The table below lists the density, mean nearest-neighbour distance and formation energy of 9 crystals that contain sulfur, calculated with PET-OMat-S in UPET.

| crystal | structure | density (g/cm³) | mean nearest-neighbour distance (Å) | formation energy (eV/atom) |
|---|---|---|---|---|
| Mg2ZrHfS6 | R3 | 4.003 | 2.530 | -1.47 |
| Rb2Li2SeS | P2_1/m | 3.186 | 2.823 | -1.19 |
| CaGa2S4 | Cccm | 3.222 | 2.397 | -1.11 |
| ScInS3 | P6_3/mmc | 3.599 | 2.559 | -1.10 |
| Mg2InCuS4 | I-42m | 3.295 | 2.393 | -0.95 |
| ZnCd2S3 | C2 | 4.458 | 2.448 | -0.69 |
| CdPb2SeS2 | P3m1 | 7.170 | 2.900 | -0.53 |
| MnPdS2 | Pmm2 | 4.850 | 2.329 | -0.39 |
| CdHgSeS | I-4m2 | 6.195 | 2.617 | -0.39 |

Across the table, the density is usually higher where the formation energy is higher. Compared with Mg2ZrHfS6, CaGa2S4 has a higher formation energy (-1.11 eV/atom versus -1.47 eV/atom) but a lower density (3.222 g/cm³ versus 4.003 g/cm³), contrary to the general pattern. A mean formation energy of -0.54 eV/atom is found for the 3 crystals that contain cadmium, against -1.03 eV/atom for all others in the table.